### Calculated formation energy, effective electron mass and Young's modulus of crystals of space group R-3m

Table entries give the formation energy, effective electron mass and Young's modulus for 13 crystals of space group R-3m. These values come from LDA calculations carried out in CP2K 2026.2.

```
crystal,formation energy (eV/atom),electron mass (mₑ),Young's modulus (GPa)
CsLaTe2,-1.5073,0.5,42.9
RbKSn2O3,-1.5522,0.2,55.9
KScTe2,-1.3404,0.5,56.8
Sc2Se3,-1.7348,0.5,58.3
As2Te2S,-0.1182,0.1,66.0
CdSnF4,-2.2878,0.5,71.5
Ca3ZnO4,-2.8060,0.5,156.2
YInN2,-1.1137,0.2,235.0
YAlN2,-1.6795,0.3,266.3
ZnGeN2,-0.1332,0.4,275.5
ScInN2,-1.1797,0.7,294.0
ZnSiN2,-0.7258,0.4,336.1
ScAlN2,-1.9631,0.3,409.6
```

The Young's modulus ranges from 42.9 GPa for CsLaTe2 to 409.6 GPa for ScAlN2. In this table, the Young's modulus and the formation energy show no clear relation. A mean Young's modulus of 302.8 GPa is found for the 6 crystals that contain nitrogen. The rest of the table gives a mean of 72.5 GPa.